**Table of formation energy and volume per atom for crystals of space group Fmm2**

SevenNet-0 calculations in SevenNet gave the formation energy and volume per atom listed here for 8 crystals of space group Fmm2. Unlike the other columns, the mean atomic mass is taken from the formula.

```
crystal,formation energy (eV/atom),volume per atom (Å³),mean atomic mass (u)
CdRh2Pb3,-0.1218,22.187,157
K2Au2I3Br3,-0.8600,38.434,109
K2Au2I3Cl3,-0.9330,37.078,96
K2Au2I3F3,-1.2285,34.755,91
La3Fe4Ir4B6,-0.5267,13.430,87
W3Si5Ge,-0.3350,13.979,85
Co3NiB2,-0.2785,8.685,43
ZrSi3O8,-2.8978,21.027,25
```

K2Au2I3Br3 tops the table in volume per atom with 38.434 Å³, while Co3NiB2 is at the bottom with 8.685 Å³. Crystals with a larger volume per atom mostly have a higher mean atomic mass as well. One exception is K2Au2I3Cl3 compared with CdRh2Pb3: a larger volume per atom (37.078 Å³ against 22.187 Å³), but a lower mean atomic mass (96 u against 157 u).